For 12 crystals of space group P3m1, the longitudinal speed of sound, formation energy, Poisson's ratio and transverse speed of sound were calculated with PBEsol using VASP, and the results are gathered in the following table.

| crystal | longitudinal speed of sound (km/s) | formation energy (eV/atom) | Poisson's ratio | transverse speed of sound (km/s) |
|---|---|---|---|---|
| Hg3SeS2 | 3.2 | -0.176 | 0.378 | 1.40 |
| Zn2TeSe | 4.0 | -0.501 | 0.305 | 2.13 |
| AlGa2InSb4 | 3.9 | -0.076 | 0.279 | 2.17 |
| AlGaInSb3 | 4.0 | -0.069 | 0.282 | 2.18 |
| Ge2SnTe2Se | 3.7 | -0.206 | 0.221 | 2.21 |
| In3SbP2 | 4.2 | -0.105 | 0.300 | 2.23 |
| Zn2BeCd3S6 | 4.8 | -0.684 | 0.347 | 2.31 |
| Si2Pb | 4.2 | 0.364 | 0.263 | 2.39 |
| Zn6TeS5 | 5.0 | -0.701 | 0.308 | 2.63 |
| Be3HgSe2S2 | 5.0 | -0.656 | 0.273 | 2.78 |
| Zn2Be2SeS3 | 6.0 | -0.848 | 0.277 | 3.34 |
| MgTiAlInN4 | 7.3 | -0.826 | 0.336 | 3.64 |

On the whole, crystals with a higher formation energy tend to have a lower longitudinal speed of sound, although the tendency is not without exceptions. Si2Pb runs against this tendency: its formation energy of 0.364 eV/atom is higher than that of Ge2SnTe2Se (-0.206 eV/atom), yet its longitudinal speed of sound, 4.2 km/s, is higher than the 3.7 km/s found for Ge2SnTe2Se. Within this set, Si2Pb has the highest formation energy, at 0.364 eV/atom, whereas Zn2Be2SeS3 has the lowest formation energy, at -0.848 eV/atom.